## Results for crystals with the hcp structure: lattice parameter c and density

For 13 crystals with the hcp structure, lattice parameter c and density were calculated with MACE-MPA-0 in MACE 0.3.16 and are tabulated below.

```
crystal,c (Å),density (g/cm³)
Fe,3.9105,9.2
Tc,4.3588,11.1
Rh,4.4149,12.2
Pt,4.7406,20.4
Mo,4.9289,9.8
Nb,5.3056,8.2
Sn,5.5870,7.2
Er,5.5974,9.1
Cd,5.7838,8.1
Pb,5.8357,10.9
Sm,5.8574,7.4
La,6.0911,6.2
Yb,6.3274,7.1
```

Where the density is higher, the lattice parameter c is usually smaller. Compared with Nb, Pb has a higher density (10.9 g/cm³, 8.2 g/cm³) and still a larger lattice parameter c (5.8357 Å, 5.3056 Å).

With 20.4 g/cm³, Pt tops the table in density. At the bottom is La, with 6.2 g/cm³. With almost equal densities of 9.2 g/cm³ and 9.1 g/cm³, Fe and Er still differ clearly in lattice parameter c: 3.9105 Å against 5.5974 Å.